Point defects in crystals that contain silicon: distance to the site's neighbours and density of states near the Fermi level

Here are 18 point defects in crystals that contain silicon with their distance to the site's neighbours and density of states near the Fermi level. The values were calculated with LDA, using CP2K.

\begin{tabular}{lrrrr}
\hline
crystal & crystal structure & defect & mean distance to neighbours (Å) & DOS within 0.4 eV of the Fermi level (states/eV per atom) \\
\hline
Ti3VSi2Ge2 & Pmmm & 25\% Al, −1.6\% biaxial strain in the (001) plane & 2.7557 & 0.680 \\
Si3Ge2SnC2 & Pm & 25\% P & 2.3556 & 0.135 \\
Ti2SiGe & Pmma & 12.5\% Sb & 2.6824 & 0.703 \\
NiSi2 & fluorite & Cu-doped, cell of 24 atoms & 2.3677 & 0.299 \\
Si7C & Amm2 & Mg-doped, cell of 32 atoms & 2.5343 & 0.146 \\
SiSn & P3m1 & 25\% Al & 2.5795 & 0.200 \\
Si5Sn3 & P3m1 & 20\% P & 2.4281 & 0.240 \\
Si2GeC & Cmm2 & 12.5\% As & 2.3388 & 0.085 \\
Si5Ge2SnC2 & R3m & 16.7\% B & 2.1190 & 0.165 \\
Si2Ge5Sn & P3m1 & As-doped, cell of 32 atoms & 2.4862 & 0.129 \\
Si3Ge4C & P3m1 & Sn-doped, cell of 32 atoms & 2.4488 & 0.109 \\
Si2GeSn & P3m1 & 25\% In & 2.7220 & 0.166 \\
ZrTi3Si3Ge & Pm & 8.33\% Sb, +2.4\% biaxial strain in the (001) plane & 2.7395 & 0.474 \\
Ti4Ni4Si3Ge & Pm & 12.5\% Sc & 2.7119 & 0.567 \\
CoNiSi4 & R-3m & 6.25\% As & 2.5402 & 0.202 \\
SiGe2Sn & R3m & 6.25\% C & 2.1662 & 0.077 \\
Si3Sn2Pb3 & P3m1 & 8.33\% P & 2.6326 & 0.161 \\
SiGeSn2 & P3m1 & B-doped, cell of 32 atoms & 2.2560 & 0.123 \\
\hline
\end{tabular}

- The density of states near the Fermi level is highest for Ti2SiGe with 12.5% Sb (0.703 states/eV per atom) and lowest for SiGe2Sn with 6.25% C (0.077 states/eV per atom).
- There is a tendency for a higher density of states near the Fermi level to go with a larger distance to the site's neighbours. It is a tendency, not a strict rule.
- The tendency does not hold for Cu-doped NiSi2 and Si3Sn2Pb3 with 8.33% P. Although Cu-doped NiSi2 has a higher density of states near the Fermi level (0.299 states/eV per atom against 0.161 states/eV per atom), its distance to the site's neighbours (2.3677 Å) is smaller than that of Si3Sn2Pb3 with 8.33% P (2.6326 Å).
- If you separate out the 4 crystals that contain titanium, their mean density of states near the Fermi level is 0.606 states/eV per atom, compared with 0.160 states/eV per atom for the rest.
- Si5Ge2SnC2 with 16.7% B and Si2GeSn with 25% In have nearly the same density of states near the Fermi level (0.165 states/eV per atom and 0.166 states/eV per atom), but their distance to the site's neighbours differs clearly: 2.1190 Å against 2.7220 Å.